# Calculated density of states near the Fermi level and surface energy for films with (0001) faces

The table lists density of states near the Fermi level and surface energy for 15 films with (0001) faces. All values were calculated at the PBEsol level with FLEUR MaX-R8.1.

| crystal | crystal structure | film | DOS within 0.2 eV of the Fermi level (states/eV per atom) | surface energy (J/m²) |
|---|---|---|---|---|
| Na(0001) | hcp | 15.5 Å | 0.494 | 0.2 |
| Li(0001) | hcp | 10.0 Å | 0.517 | 0.5 |
| InC(0001) | P6_3/mmc | 5.0 Å | 0.710 | 0.5 |
| Ce2O3(0001) | P-3m1 | 5.9 Å | 1.996 | 0.8 |
| La(0001) | P6_3/mmc | 8.8 Å | 1.873 | 0.8 |
| Ag(0001) | hcp | 18.8 Å | 0.288 | 1.0 |
| Lu(0001) | hcp | 16.1 Å | 2.020 | 1.3 |
| Pd(0001) | hcp | 11.4 Å | 2.297 | 1.6 |
| Zr3Hf(0001) | P6_3/mmc | 10.2 Å | 1.456 | 1.8 |
| Mn3Sn(0001) | P6_3/mmc | 8.5 Å | 1.137 | 1.9 |
| CoNi2(0001) | CdI2 type | 18.0 Å | 1.242 | 2.2 |
| Co(0001) | P6_3/mmc | 13.9 Å | 0.859 | 2.5 |
| Ti(0001) | P6/mmm | 10.3 Å | 1.329 | 2.7 |
| Co2Ni(0001) | CdI2 type | 12.0 Å | 1.179 | 2.7 |
| TaCo3(0001) | R-3m | 16.4 Å | 1.252 | 3.1 |

- Of all entries, TaCo3(0001) has the highest surface energy, 3.1 J/m². Na(0001) has the lowest one, 0.2 J/m².
- The surface energy does not follow the density of states near the Fermi level in any obvious way.
- Averaged over the 4 crystals that contain cobalt, the surface energy is 2.6 J/m². For the rest it is 1.2 J/m².